# Elastic constant C33 and transverse speed of sound computed for crystals of space group P-6m2 that contain nickel

Calculations with SevenNet-l3i5 in SevenNet 0.13.0 gave the elastic constant C33 and transverse speed of sound of the 12 crystals of space group P-6m2 that contain nickel listed here.

| crystal | C33 (GPa) | transverse speed of sound (km/s) |
|---|---|---|
| Sr2NiCuSb2 | 64.00 | 1.99 |
| MnFeNi2 | 511.91 | 3.12 |
| Sr2NiCuAs2 | 81.30 | 2.30 |
| FeCo4Ni3 | 388.83 | 2.88 |
| RbIn6Ni4 | 84.84 | 1.51 |
| Co6NiPt | 382.25 | 2.53 |
| Ni5CuRu | 307.78 | 2.55 |
| Sr2NiCuP2 | 93.13 | 2.67 |
| GaNi6Sn | 276.50 | 2.41 |
| FeNiIr2 | 557.09 | 2.40 |
| FeNi2Pt | 278.02 | 2.32 |
| FeCo2Ni | 808.56 | 3.43 |

The table showed a tendency for crystals of higher elastic constant C33 to have a higher transverse speed of sound. Not every crystal followed this tendency. FeNiIr2, with an elastic constant C33 of 557.09 GPa, had a higher elastic constant C33 than Sr2NiCuP2 (93.13 GPa), yet its transverse speed of sound of 2.40 km/s was lower than the 2.67 km/s of Sr2NiCuP2.